Listed below are 18 films that contain silver with their surface energy and mean nearest-neighbour distance. All values were calculated with EAM, using LAMMPS 22 Jul 2025.

| crystal | crystal structure | film | surface energy (J/m²) | mean nearest-neighbour distance (Å) |
|---|---|---|---|---|
| MgAg2(110) | C2/m | 8.9 Å | 0.8 | 2.8406 |
| AgAu2(010) | Immm | 10.2 Å | 1.0 | 2.7972 |
| TiAg3(111) | Cu3Au type | 4.7 Å | 1.0 | 2.7945 |
| Ag5Au4(110) | I4/mmm | 6.1 Å | 1.2 | 2.7933 |
| Al4Ag3(11-20) | R3m | 7.3 Å | 1.1 | 2.7809 |
| Al3Ag(010) | R-3m | 5.8 Å | 1.1 | 2.7715 |
| Ag3Pd(100) | Pnnm | 5.0 Å | 1.0 | 2.7657 |
| Al4Ag(100) | C2/m | 8.2 Å | 1.1 | 2.7371 |
| Ag6Au7(10-11) | R-3m | 13.9 Å | 0.9 | 2.7325 |
| NiAg3(111) | Cu3Au type | 9.0 Å | 1.0 | 2.7277 |
| Al6Ag(11-20) | R-3 | 3.8 Å | 1.3 | 2.7014 |
| AlCuAg2(11-20) | P3m1 | 5.7 Å | 1.2 | 2.6368 |
| AgAuPt2(010) | C2/m | 5.6 Å | 1.7 | 2.6338 |
| CuAg(001) | P2_1/m | 17.9 Å | 1.1 | 2.5909 |
| NiAg(11-20) | WC type | 4.0 Å | 1.3 | 2.5424 |
| CoCu2Ag(11-20) | P3m1 | 6.5 Å | 1.5 | 2.5173 |
| CoCuAg(010) | P2_1/m | 6.7 Å | 1.4 | 2.5131 |
| Co2Ag(110) | I4/mmm | 3.8 Å | 1.5 | 2.4778 |

The smallest mean nearest-neighbour distance is that of Co2Ag(110), 2.4778 Å. The largest is that of MgAg2(110), 2.8406 Å. As a rule, though with exceptions, a crystal with a larger mean nearest-neighbour distance here has a lower surface energy. Ag5Au4(110) goes against this. Its mean nearest-neighbour distance is larger than that of NiAg3(111) (2.7933 Å against 2.7277 Å), yet its surface energy is higher (1.2 J/m² against 1.0 J/m²). Likewise for Al4Ag3(11-20) and Ag6Au7(10-11). The mean nearest-neighbour distance of Al4Ag3(11-20) is larger (2.7809 Å against 2.7325 Å), but its surface energy is higher (1.1 J/m² against 0.9 J/m²). AlCuAg2(11-20) (2.6368 Å) and AgAuPt2(010) (2.6338 Å) are close in mean nearest-neighbour distance, yet their surface energy values, 1.2 J/m² and 1.7 J/m², differ clearly.